### Calculated maximum zone-centre phonon frequency without LO shift, Young's modulus, minimum direct gap and Debye temperature of crystals that contain hafnium

Using PBE as implemented in the unnamed code, the maximum zone-centre phonon frequency without LO shift, Young's modulus, minimum direct gap and Debye temperature were calculated for 13 crystals that contain hafnium. The results are shown below.

| crystal | max. phonon at Γ, no LO shift (cm⁻¹) | Young's modulus (GPa) | minimum direct gap (eV) | elastic Debye temperature (K) |
|---|---|---|---|---|
| HfSiN2O (P2_1) | 932.1 | 110 | 3.700 | 376.76 |
| MgHfAl2O6 (P4/mmm) | 841.8 | 288 | 2.878 | 675.45 |
| SrHfAl2O6 (P4/mmm) | 820.6 | 319 | 2.788 | 666.86 |
| BaSrHfTiO6 (F-43m) | 786.6 | 244 | 2.482 | 528.64 |
| Zr3Hf3N8 (Imm2) | 774.0 | 236 | 0.903 | 466.45 |
| Zr3HfO8 (Immm) | 752.6 | 245 | 3.640 | 553.41 |
| KLaHf2O6 (P4/mmm) | 750.3 | 228 | 3.557 | 477.86 |
| HfTiPb2O6 (P4mm) | 744.7 | 106 | 2.852 | 297.48 |
| KHf2BiO6 (C2/m) | 744.6 | 90 | 3.255 | 295.09 |
| SrHf2PbO6 (Pmm2) | 734.1 | 157 | 3.367 | 361.61 |
| SrHf2SnO6 (Pmm2) | 727.1 | 149 | 3.200 | 375.99 |
| HfTiNi2Sn2 (Pmn2_1) | 256.7 | 181 | 0.418 | 359.86 |
| HfPtSi (half-Heusler) | 249.9 | 170 | 2.138 | 293.18 |

Looking down the Debye temperature column, the largest value belongs to MgHfAl2O6 (675.45 K) and the smallest to HfPtSi (293.18 K). Crystals with a higher Debye temperature mostly have a higher Young's modulus as well. A case that runs against it is HfSiN2O, whose Debye temperature of 376.76 K exceeds the 359.86 K of HfTiNi2Sn2, while its Young's modulus of 110 GPa is lower than the value for HfTiNi2Sn2, 181 GPa. The trend also fails for HfTiPb2O6 and HfPtSi: HfTiPb2O6 has the higher Debye temperature of the two (297.48 K against 293.18 K), but its Young's modulus is lower, 106 GPa compared with 170 GPa for HfPtSi.

Keep in mind that these calculations cannot show whether every crystal listed can actually be made, and some are known only on paper.